### Crystals that contain scandium compared by formation energy and minimum direct gap

The values of formation energy and minimum direct gap in this table are calculated, not measured. They come from r2SCAN runs in VASP for 9 crystals that contain scandium. Mean atomic masses are taken from the formulas.

```
crystal     structure  mean atomic mass (u)  formation energy (eV/atom)  minimum direct gap (eV)
Sc2GeTe2S2      I-4m2                 68.84                       −1.14                     0.59
YSc2GaN4       P4/mmm                 38.07                       −1.57                     0.68
ScGaN2         P4/nmm                 35.67                       −1.18                     0.83
Sc2GaInN4        P4mm                 41.31                       −1.09                     0.94
Sc4TeSeO4        Cmmm                 45.04                       −3.10                     1.43
KScTi2O6        Fm-3m                 27.58                       −2.98                     1.51
Y3ScO6           P3m1                 40.77                       −3.83                     4.62
Sc3AlO6           R-3                 25.78                       −3.68                     4.79
ScAl3O6            R3                 22.19                       −3.45                     5.84
```

Sorting by minimum direct gap roughly sorts by formation energy in the opposite direction. The match is not exact. Sc2GaInN4 has a larger minimum direct gap than YSc2GaN4, at 0.94 eV against 0.68 eV. Yet its formation energy is higher, at −1.09 eV/atom against −1.57 eV/atom. ScAl3O6 and Y3ScO6 form a further exception. ScAl3O6 has the larger minimum direct gap, 5.84 eV against 4.62 eV, yet its formation energy is higher, −3.45 eV/atom against −3.83 eV/atom.